### Mean nearest-neighbour distance, band gap, surface energy and ionisation energy of films with (100) faces

This table contains calculated values of the mean nearest-neighbour distance, band gap, surface energy and ionisation energy for 9 films with (100) faces. The calculations were made with PBE in VASP.

\begin{tabular}{lrrrrrr}
\hline
crystal & crystal structure & film & mean nearest-neighbour distance (Å) & band gap (eV) & surface energy (J/m²) & ionisation energy (eV) \\
\hline
Si2CN4(100) & Aea2 & 8.3 Å & 1.482 & 3.6 & 1.2 & 6.505 \\
SiO2(100) & I4\_1/amd & 3.5 Å & 1.693 & 4.9 & 0.8 & 8.066 \\
MgZnO2(100) & Pmn2\_1 & 5.0 Å & 1.922 & 2.2 & 1.1 & 5.674 \\
HfO2(100) & P4\_2/nmc & 7.2 Å & 2.015 & 3.8 & 0.9 & 5.906 \\
ZrHfO4(100) & Pmmn & 7.2 Å & 2.020 & 3.6 & 0.9 & 5.948 \\
HfSnO4(100) & C2/m & 5.3 Å & 2.055 & 1.5 & 1.2 & 6.001 \\
Sc5InN6(100) & C2/m & 9.6 Å & 2.138 & 0.6 & 2.5 & 3.539 \\
Ga2SbP(100) & Pmn2\_1 & 4.1 Å & 2.399 & 1.6 & 0.3 & 5.340 \\
CaMg2Sn2S5(100) & I4/mmm & 4.0 Å & 2.551 & 2.2 & 0.3 & 5.127 \\
\hline
\end{tabular}

SiO2(100) has the largest band gap of the table, 4.9 eV, and Sc5InN6(100) the smallest, 0.6 eV. A tendency is seen for the mean nearest-neighbour distance to be smaller in crystals whose band gap is larger. CaMg2Sn2S5(100) does not follow this tendency. Compared with HfSnO4(100), it has the larger band gap (2.2 eV against 1.5 eV), but the larger mean nearest-neighbour distance (2.551 Å against 2.055 Å). The mean band gap is 3.2 eV for the 5 crystals that contain oxygen and 2.0 eV for all others in the table.